Comparing maximum zone-centre phonon frequency without LO shift and band gap across crystals that contain zinc

To get a feel for how such data can be read, we start from a table of 7 crystals that contain zinc. Their maximum zone-centre phonon frequency without LO shift and band gap were calculated with PBEsol in VASP 6.6.1.

```
crystal,structure,"max. phonon at Γ, no LO shift (cm⁻¹)",band gap (eV)
ZnPt2Sn,F-43m,161.76,0.00
Zn5Te4Se,I-4,205.86,1.18
ZnPb2SeS2,P3m1,240.75,0.00
Sc2ZnIr,Heusler,258.35,0.00
Zn3CdS4,Cm,329.46,1.69
Mg7ZnO8,Cmmm,574.24,3.82
MgZnHF3,Cmcm,1674.27,4.84
```

The maximum zone-centre phonon frequency without LO shift and the band gap generally go up together here: where the maximum zone-centre phonon frequency without LO shift is higher, the band gap is usually larger too. The comparison of Sc2ZnIr with Zn5Te4Se goes against the trend. Although Sc2ZnIr has the higher maximum zone-centre phonon frequency without LO shift of the two, 258.35 cm⁻¹ rather than 205.86 cm⁻¹, its band gap is smaller: 0.00 eV against 1.18 eV.